For 6 crystals of space group Amm2 that contain oxygen, the table gives Young's modulus, effective electron mass and bulk modulus. The values come from r2SCAN calculations run in the unnamed plane-wave code.

| crystal | Young's modulus (GPa) | electron mass (mₑ) | bulk modulus (GPa) |
|---|---|---|---|
| MgZnGe4O10 | 202.46 | 0.296 | 193.29 |
| ZrTiAl4O10 | 229.49 | 3.893 | 186.82 |
| Ba2TiSnO6 | 223.42 | 0.455 | 137.07 |
| MgZn2CdO4 | 79.35 | 0.231 | 117.67 |
| Mg2ZnCdO4 | 81.05 | 0.296 | 114.94 |
| ScVPb2O6 | 95.87 | 1.532 | 82.62 |

Crystals with a higher Young's modulus mostly have a larger effective electron mass as well. MgZnGe4O10 and ScVPb2O6 go against this: MgZnGe4O10 has the higher Young's modulus of the two (202.46 GPa against 95.87 GPa), yet its effective electron mass is smaller, 0.296 mₑ against 1.532 mₑ.

Some of these crystals exist only on paper, and calculations like these cannot show which ones can be made.